**Heat capacity at 300 K, c-axis thermal expansion coefficient at 300 K, elastic constant C13 and entropy at 298 K for crystals of space group P-3m1**

The heat capacity at 300 K, c-axis thermal expansion coefficient at 300 K, elastic constant C13 and entropy at 298 K of 12 crystals of space group P-3m1 in this table come from PET-OMAD-S calculations in UPET 0.3.1.

```
crystal	isobaric heat capacity at 300 K (J/(K·mol of atoms))	c-axis thermal expansion coefficient at 300 K (×10⁻⁶/K)	C13 (GPa)	entropy at 298 K (J/(K·mol of atoms))
BaMg2Bi2	25	28.97	20.1	44.23
CaCd2P2	24	4.51	34.1	34.92
MgPb2S3	25	-28.02	38.3	38.36
SnPb2Se3	26	17.32	40.4	51.76
SnPb2S3	26	24.28	44.6	45.47
Mg2SnS3	24	17.56	46.4	31.31
Al3Ni2	22	9.37	64.1	23.64
CuPdSb2	25	7.01	73.8	41.45
ScIn2N3	21	9.87	94.3	21.78
ZrHf2C3	19	4.08	139.6	19.64
Hf2TaC2N	19	5.57	170.7	20.54
VMoC2	18	2.15	198.6	14.67
```

Where the entropy at 298 K is higher, the elastic constant C13 is usually lower. The trend fails for SnPb2S3 against CaCd2P2. Entropy at 298 K: 45.47 J/(K·mol of atoms) and 34.92 J/(K·mol of atoms). Elastic constant C13: 44.6 GPa and 34.1 GPa. So SnPb2S3 has the higher entropy at 298 K, yet its elastic constant C13 is higher. The elastic constant C13 is highest for VMoC2, at 198.6 GPa, and lowest for BaMg2Bi2, at 20.1 GPa.